## Crystals of space group P4/mmm that contain yttrium and their Young's modulus and density

The table below lists the Young's modulus and density of 11 crystals of space group P4/mmm that contain yttrium, calculated with PET-OMAD-S in UPET. The column of mean atomic mass derives from the chemical formula rather than from the calculations.

<table>
<tr><th>crystal</th><th>Young's modulus (GPa)</th><th>density (g/cm³)</th><th>mean atomic mass (u)</th></tr>
<tr><td>Y2CdHg</td><td>68</td><td>8.212</td><td>122.70</td></tr>
<tr><td>YInN2</td><td>254</td><td>7.095</td><td>57.94</td></tr>
<tr><td>YPbS2</td><td>65</td><td>6.490</td><td>90.06</td></tr>
<tr><td>LaYSe2</td><td>62</td><td>6.359</td><td>96.44</td></tr>
<tr><td>Y6InPbC2</td><td>155</td><td>6.354</td><td>87.95</td></tr>
<tr><td>Y6GaPbC2</td><td>155</td><td>6.144</td><td>83.44</td></tr>
<tr><td>LaY</td><td>29</td><td>5.808</td><td>113.91</td></tr>
<tr><td>Y6AlPbC2</td><td>158</td><td>5.769</td><td>79.16</td></tr>
<tr><td>YMo4N5</td><td>72</td><td>5.096</td><td>54.27</td></tr>
<tr><td>YSc2AlN4</td><td>341</td><td>4.737</td><td>32.73</td></tr>
<tr><td>YScS2</td><td>120</td><td>4.358</td><td>49.50</td></tr>
</table>

- There is a tendency for the mean atomic mass to be lower where the Young's modulus is higher.
- This does not hold for Y6AlPbC2 and YScS2. The Young's modulus of Y6AlPbC2 is higher (158 GPa against 120 GPa), while its mean atomic mass is higher (79.16 u against 49.50 u).
- At 341 GPa, the Young's modulus of YSc2AlN4 is the highest in the table, while LaY has the lowest, 29 GPa.